**Density and lattice parameter b across crystals of space group Cmm2 that contain tungsten**

The table lists density and lattice parameter b for 10 crystals of space group Cmm2 that contain tungsten, calculated with PBE in SIESTA. Calculations like these say nothing about synthesis. Some of the crystals listed exist only on paper.

```
crystal   density (g/cm³)   b (Å)
Nb2WMoO8            7.014  7.0118
Nb2RuWO8            7.172  6.9528
TiNbW2O8            7.707  6.9310
Nb2IrWO8            8.192  6.9546
NbW                13.493  4.5865
WMo                14.502  4.5021
TiTaW2             14.706  4.5902
TaNbW2             15.571  4.6111
TaAgW2             16.008  4.5121
TaW2Mo             16.163  4.5652
```

Nb2WMoO8 has the largest lattice parameter b, 7.0118 Å. WMo has the smallest, 4.5021 Å. A higher density generally goes with a smaller lattice parameter b, though not in every case. The tendency does not hold for TaNbW2 and NbW. Despite a higher density (15.571 g/cm³ against 13.493 g/cm³), TaNbW2 has a larger lattice parameter b, 4.6111 Å against 4.5865 Å. The same break in the trend shows for TaW2Mo and WMo. The density of TaW2Mo is higher, 16.163 g/cm³ against 14.502 g/cm³, while its lattice parameter b (4.5652 Å) is larger than that of WMo (4.5021 Å). The 4 crystals that contain oxygen have a mean lattice parameter b of 6.9626 Å. The others average 4.5612 Å.